A table of sheets that contain selenium with their ionisation energy and electron affinity

The table lists 7 sheets that contain selenium with their ionisation energy and electron affinity. All values were calculated with LDA in GPAW. Structural relaxation was done first, with rVV10, not with the method used for the values here.

| crystal | form | ionisation energy (eV) | electron affinity (eV) |
|---|---|---|---|
| Al2Ge2Se5 | single layer | 5.6 | 5.42 |
| Cr2SiGeSe6 | 2 layers | 5.7 | 5.12 |
| Bi4Se3S3 | single layer | 5.6 | 4.67 |
| GeSe | 3 layers | 5.0 | 4.02 |
| HfIn2Se3 | single layer | 4.3 | 3.90 |
| Ge2SeS | 2 layers | 5.0 | 3.82 |
| WTeSe | 2 layers | 4.3 | 3.45 |

Compare the electron affinity with the ionisation energy. In most cases the crystal whose electron affinity is larger also has the higher ionisation energy. Al2Ge2Se5 is an exception. Its electron affinity is larger than that of Cr2SiGeSe6 (5.42 eV against 5.12 eV). Yet its ionisation energy is lower: 5.6 eV against 5.7 eV.